Calculated values of minimum direct gap and electron affinity for 8 films that contain gallium follow. Method: PBE+D3(BJ). Program: CP2K. The structures used here are those relaxed with PBE.

| crystal | crystal structure | film | minimum direct gap (eV) | electron affinity (eV) |
|---|---|---|---|---|
| Al4GaAs5(11-20) | R3m | 6.1 Å | 0.401 | 5.022 |
| Al2Ga2InAs5(010) | Cm | 6.2 Å | 0.821 | 4.716 |
| GaAs(110) | zinc blende | 6.1 Å | 0.983 | 4.630 |
| Ga2AsN(11-20) | P3m1 | 5.4 Å | 0.944 | 4.577 |
| GaIn4Sb5(11-20) | R3m | 7.0 Å | 0.620 | 4.304 |
| GaIn4P5(11-20) | R3m | 8.3 Å | 1.333 | 4.062 |
| Al3Ga2SbAs4(11-20) | R3m | 4.1 Å | 1.848 | 3.568 |
| Ga2In3As5(010) | Cm | 4.2 Å | 1.732 | 3.513 |

Crystals with a larger minimum direct gap mostly have a smaller electron affinity. GaAs(110) is an exception: its minimum direct gap is larger than that of GaIn4Sb5(11-20) (0.983 eV against 0.620 eV), yet its electron affinity is larger (4.630 eV against 4.304 eV).